# Lattice parameter a, formation energy and band gap for a set of crystals of space group P6/mmm that contain oxygen

The table below lists the lattice parameter a, formation energy and band gap of 10 crystals of space group P6/mmm that contain oxygen, as calculated with PBE in VASP 6.6.1.

```
crystal,a (Å),formation energy (eV/atom),band gap (eV)
NaMo3O9,7.4250,-1.9716,0.0
KAs4BrO6,5.3464,-1.3401,2.7
KAs4ClO6,5.3343,-1.3496,3.1
Y2O3,5.9520,-3.4038,1.9
NaSb3O9,7.4876,-1.1283,0.0
RbNa3O2,6.0076,-0.9073,0.0
NaW3O9,7.4544,-2.1568,0.0
Cs2Zn3N2O,6.2550,0.0215,0.0
La2O3,6.3666,-3.2376,1.6
KAs4IO6,5.3664,-1.3110,2.3
```

The lattice parameter a and the band gap tend to move in opposite directions: where the lattice parameter a is larger, the band gap is mostly smaller. The tendency does not hold in every case. Compare La2O3 and RbNa3O2: the former has the larger lattice parameter a (6.3666 Å against 6.0076 Å), but its band gap is larger (1.6 eV against 0.0 eV).

These calculations say nothing about whether all of the crystals can be made. Some are purely hypothetical and exist only on paper.